For 10 crystals that contain manganese, I computed the elastic constant C13, elastic constant C11 and bulk modulus with MACE at the MACE-MPA-0 level, and the results are collected in the following table.

```
crystal	structure	C13 (GPa)	C11 (GPa)	bulk modulus (GPa)
Mn2Fe3Ni4Pt	P4mm	144	238.27	145
MnFe5Co4	P4/mmm	142	256.32	179
Mn2Pt3Ir3B2	P4mm	131	408.68	220
Mn3Cd2O5	I4/mmm	122	238.35	153
Ti2MnCo	P4/mmm	110	307.11	170
MnFeCo3Ni3	R-3m	100	327.70	186
Ti2MnFe	P4/mmm	98	333.87	178
Mn6AlAuC2	P4/mmm	92	274.14	152
Mn3Si	P6_3/mmc	82	200.34	154
MnCdSe2	R-3m	48	100.09	64
```

The bulk modulus ranges from 64 GPa for MnCdSe2 to 220 GPa for Mn2Pt3Ir3B2. The table shows a general trend of higher elastic constants C11 in crystals with higher bulk moduli. Compared with Ti2MnCo, MnFe5Co4 has a higher bulk modulus, 179 GPa against 170 GPa. Its elastic constant C11, however, is lower: 256.32 GPa for MnFe5Co4 and 307.11 GPa for Ti2MnCo. Such calculations cannot establish that all of these crystals can be made. Some of them have only been described on paper.